## Maximum lasting d-shell moment and maximum instantaneous d-shell moment of crystals of space group C2/m

Using w2dynamics, the maximum lasting d-shell moment and maximum instantaneous d-shell moment were calculated at the PBEsol+DMFT level for 13 crystals of space group C2/m, and the values are summarised in the following table. All calculations were carried out on structures relaxed beforehand with PBEsol. The DMFT results are for the paramagnetic state at 600 K. Unlike the other columns, the mean atomic mass is obtained from the formula rather than from the calculations.

| crystal | max. lasting moment of a d shell (μB) | mean atomic mass (u) | max. instantaneous moment of a d shell (μB) |
|---|---|---|---|
| Mn2NiS4 | 1.2 | 42.40 | 2.2 |
| Mg2VO3 | 2.9 | 24.59 | 3.0 |
| Hf2Nb4C3 | 0.1 | 84.96 | 1.7 |
| Nb2Co7 | 0.4 | 66.48 | 1.7 |
| MgVS2 | 2.9 | 34.84 | 3.0 |
| CoPd5 | 1.9 | 98.51 | 2.0 |
| MgVO2 | 2.9 | 26.81 | 2.9 |
| CoNi5 | 1.3 | 58.73 | 1.8 |
| CrAu4 | 4.3 | 167.98 | 4.4 |
| CoCu5 | 1.1 | 62.78 | 1.6 |
| Cr2NiS4 | 2.6 | 41.56 | 3.0 |
| V2CdO6 | 0.0 | 34.48 | 1.5 |
| MgVSe2 | 3.0 | 58.30 | 3.1 |

CrAu4 shows the largest maximum instantaneous d-shell moment (4.4 μB) and V2CdO6 the smallest (1.5 μB). A larger maximum instantaneous d-shell moment is, on the whole, accompanied by a larger maximum lasting d-shell moment.

This tendency is not without exceptions. Cr2NiS4 has a larger maximum instantaneous d-shell moment than MgVO2 (3.0 μB against 2.9 μB), yet its maximum lasting d-shell moment is smaller (2.6 μB against 2.9 μB). The 4 crystals that contain cobalt have a mean maximum instantaneous d-shell moment of 1.8 μB, compared with 2.8 μB for the remainder.